Calculated Fermi velocity and lattice parameter a of crystals of space group P-3m1

Below are Fermi velocity and lattice parameter a of 6 crystals of space group P-3m1, calculated with r2SCAN+rVV10 using the unnamed plane-wave code. Only the mean atomic mass is not calculated. It is fixed by the formula.

| crystal | mean Fermi velocity (×10⁵ m/s) | a (Å) | mean atomic mass (u) |
|---|---|---|---|
| B2PN | 10.27 | 2.62 | 16.7 |
| Al2PN | 10.49 | 2.98 | 24.7 |
| Ga2PN | 9.47 | 3.10 | 46.1 |
| In2PN | 7.44 | 3.42 | 68.7 |
| CrTe2 | 6.16 | 3.83 | 102.4 |
| NiAuSn2 | 7.86 | 4.10 | 123.3 |

Crystals with a larger lattice parameter a mostly have a lower Fermi velocity. Al2PN and B2PN go against this: Al2PN has the larger lattice parameter a of the two (2.98 Å against 2.62 Å), yet its Fermi velocity is higher, 10.49 ×10⁵ m/s against 10.27 ×10⁵ m/s. Al2PN and CrTe2 mark the two ends of the range in Fermi velocity, with 10.49 ×10⁵ m/s and 6.16 ×10⁵ m/s.